We calculated the change in volume per atom and maximum gap near the Fermi level of 9 indium-doped crystals with PBEsol, using VASP 6.6.1, and collected the results in the table below.

| crystal | crystal structure | defect | change in volume (%) | max. gap near the Fermi level (eV) |
|---|---|---|---|---|
| AlN | rock salt | In-doped, cell of 54 atoms | 2.2 | 4.305 |
| Si2GeO6 | C2 | In-doped, cell of 36 atoms | 3.6 | 4.192 |
| PbCl2 | Pnma | In-doped, cell of 24 atoms | -0.8 | 1.698 |
| TiGeO4 | Cmmm | In-doped, cell of 24 atoms | 4.5 | 1.538 |
| MgSc2S4 | spinel | In-doped, cell of 28 atoms | 0.8 | 1.490 |
| MgZnO2 | P3m1 | In-doped, cell of 36 atoms | 2.5 | 1.409 |
| SiC | zinc blende | In-doped, cell of 32 atoms | 3.0 | 1.257 |
| Al2Ga4As5P | P3m1 | In-doped, cell of 36 atoms | 1.3 | 0.662 |
| CdTe | wurtzite | In-doped, cell of 36 atoms | 1.1 | 0.526 |

The largest change in volume per atom belongs to In-doped TiGeO4 (4.5 %), the smallest change in volume per atom to In-doped PbCl2 (-0.8 %). The change in volume per atom and the maximum gap near the Fermi level show no clear relation in this table.